Debye temperature and volume per atom across crystals that contain gallium

The table below lists the calculated Debye temperature and volume per atom of 9 crystals that contain gallium. All values were obtained with r2SCAN+D3(BJ) in the unnamed code.

```
crystal      structure  elastic Debye temperature (K)  volume per atom (Å³)
GaInSb2          P-4m2                            230                  31.4
ScGaAu2Se4       P-3m1                            170                  24.3
ScGaAu2S4        P-3m1                            228                  21.0
ZnGaIn3CdO8        R3m                            414                  12.6
ScGa2N3             Cm                            548                  12.2
Sc3ZnGaCdO8        R3m                            518                  11.9
ScGaIn2O6           R3                            519                  11.6
La2AlGaO6         C2/m                            440                  11.2
ScZn2Ga3O8        R-3m                            571                  10.6
```

The largest volume per atom in the table belongs to GaInSb2 (31.4 Å³), the smallest to ScZn2Ga3O8 (10.6 Å³). Broadly speaking, Debye temperature and volume per atom move in opposite directions in this table. One departure from the rule concerns ScGa2N3 and La2AlGaO6. Although ScGa2N3 has the higher Debye temperature (548 K, compared with 440 K), its volume per atom of 12.2 Å³ is larger than the 11.2 Å³ of La2AlGaO6. A close match in Debye temperature does not guarantee a close match in volume per atom. GaInSb2 and ScGaAu2S4 lie at 230 K and 228 K in the one, yet at 31.4 Å³ and 21.0 Å³ in the other.